### Point defects in crystals that contain indium, calculated change in volume per atom and distance to the site's neighbours

Listed here are 11 point defects in crystals that contain indium and their change in volume per atom and distance to the site's neighbours, each value calculated by the unnamed code with PBEsol.

| crystal | crystal structure | defect | change in volume (%) | mean distance to neighbours (Å) |
|---|---|---|---|---|
| In4CuAg3Te8 | P-4 | Si-doped, cell of 32 atoms | -0.9 | 2.663 |
| InP | wurtzite | Nb-doped, cell of 36 atoms | 0.0 | 2.440 |
| In3AgP2Te2 | P-4m2 | 12.5% Ge | 0.4 | 2.587 |
| Al6InSb7 | R3m | Hg-doped, cell of 56 atoms | -0.3 | 2.751 |
| AlGa2InSb4 | Pmm2 | Hg-doped, −1.6% biaxial strain in the (001) plane, cell of 32 atoms | 0.8 | 2.747 |
| InCuSe2 | I-42d | 25% Ni | -0.8 | 2.315 |
| InN | wurtzite | 6.25% S | 3.6 | 2.510 |
| Ti3In | P6_3/mmc | Cd-doped, cell of 24 atoms | -0.2 | 2.916 |
| InPd3 | I4/mmm | Sn-doped, cell of 32 atoms | 0.0 | 2.808 |
| In2Se3 | P6_1 | Cd-doped, cell of 30 atoms | -1.2 | 2.748 |
| AlGa2InSe6 | R3 | Co-doped, cell of 30 atoms | -2.1 | 2.403 |

Between distance to the site's neighbours and change in volume per atom the table shows no evident link. The 3 crystals that contain selenium have a mean change in volume per atom of -1.4 %, the rest 0.4 %. Of all entries, InN with 6.25% S has the largest change in volume per atom, 3.6 %, and Co-doped AlGa2InSe6 the smallest change in volume per atom, -2.1 %.